For 16 crystals of space group P4mm that contain oxygen, we calculated the band gaps with LAK in VASP, and the results are collected in the table below. Structural relaxation had been carried out beforehand with PBE. Unlike the other columns, the mean atomic mass is obtained from the formula rather than from the calculations. Some of these crystals exist only on paper, and calculations of this kind cannot tell whether all of them can be made.

```
crystal     mean atomic mass (u)  band gap (eV)
Ba2TiSnO6                  53.72           2.96
NbRuMo2O10                 38.99           0.00
ScBiO3                     60.39           1.84
PbTiO3                     60.61           2.46
AlCuO2                     30.63           0.00
NbVMo2O10                  35.41           0.00
SrCaTiRuO6                 37.26           0.00
Ti2SnPb3O9                 65.34           1.91
KLaTaBiO6                  66.39           2.00
InCuO2                     52.59           0.00
KVSO2                      30.82           0.55
BaSrTiRuO6                 46.99           0.00
BaSrZrHfO6                 59.07           4.01
HfTi2Pb3O9                 69.32           2.33
SrTiRuPbO6                 53.98           0.00
WSO6                       38.99           1.72
```

- A mean band gap of 0.00 eV is found for the 4 crystals that contain ruthenium, and one of 1.65 eV for all others.
- Across the table, band gap and mean atomic mass broadly rise together.
- One departure from this trend involves WSO6 and SrTiRuPbO6: although the band gap of WSO6 is larger (1.72 eV versus 0.00 eV), its mean atomic mass, 38.99 u, is lower than that of SrTiRuPbO6, 53.98 u.